**Band gaps for a set of crystals of space group R32**

For 10 crystals of space group R32 we calculated the band gaps with optB86b-vdW, using VASP 6.6.1, and collected the results in the table below. Before these calculations, all structures had been relaxed with PBE. The mean atomic mass is included for reference. It follows from the formula and involves no calculation of the crystal.

```
crystal    mean atomic mass (u)  band gap (eV)
ScAlO3                    23.99          4.360
YAlO3                     32.78          4.151
LuAlO3                    49.99          4.088
BaHfAl2O6                 46.58          3.098
GeO2                      34.88          2.930
AlInO3                    37.96          2.356
SnO2                      50.24          2.029
BaTiAl2O6                 33.52          1.573
AlBiO3                    56.79          1.301
Zr3W3Bi2                 155.39          0.000
```

Of the crystals listed, ScAlO3 has the largest band gap (4.360 eV) and Zr3W3Bi2 the smallest (0.000 eV). Across the table, a larger band gap tends to go with a lower mean atomic mass. LuAlO3 and BaTiAl2O6 are an example where the tendency fails: the band gap of LuAlO3 is larger (4.088 eV against 1.573 eV), and still its mean atomic mass, 49.99 u, is higher than the 33.52 u found for BaTiAl2O6. Of the crystals in the table, 7 contain aluminium. Their band gap averages 2.990 eV, while the other crystals average 1.653 eV.